# The Poisson's ratio and density of crystals that contain oxygen

Below are calculated values of the Poisson's ratio and density for 12 crystals that contain oxygen. The method is PBE, and the program is SIESTA 5.4.2.

| crystal | structure | Poisson's ratio | density (g/cm³) |
|---|---|---|---|
| MgZnO2 | Cm | 0.35 | 4.1 |
| Cd2SnO4 | spinel | 0.37 | 6.6 |
| WO3 | P4/nmm | 0.26 | 6.8 |
| ZnCdO2 | P3m1 | 0.43 | 6.0 |
| Ba2NbAlO6 | Fm-3m | 0.24 | 6.2 |
| NbAlO4 | I4_1/a | 0.40 | 5.1 |
| LaOF | P4/nmm | 0.30 | 5.9 |
| TiO2 | fluorite | 0.36 | 4.7 |
| LiBiO3 | R-3 | 0.33 | 6.6 |
| InCuO2 | P6_3/mmc | 0.37 | 6.0 |
| ZnO | rock salt | 0.31 | 6.8 |
| Rb2MoO4 | spinel | 0.29 | 3.8 |

For these crystals, the density and the Poisson's ratio appear unrelated. ZnCdO2 and LaOF have nearly the same density, 6.0 g/cm³ and 5.9 g/cm³. Their Poisson's ratio differs clearly, 0.43 against 0.30.

PBE usually gives volumes slightly larger than measured. Densities are therefore slightly too low.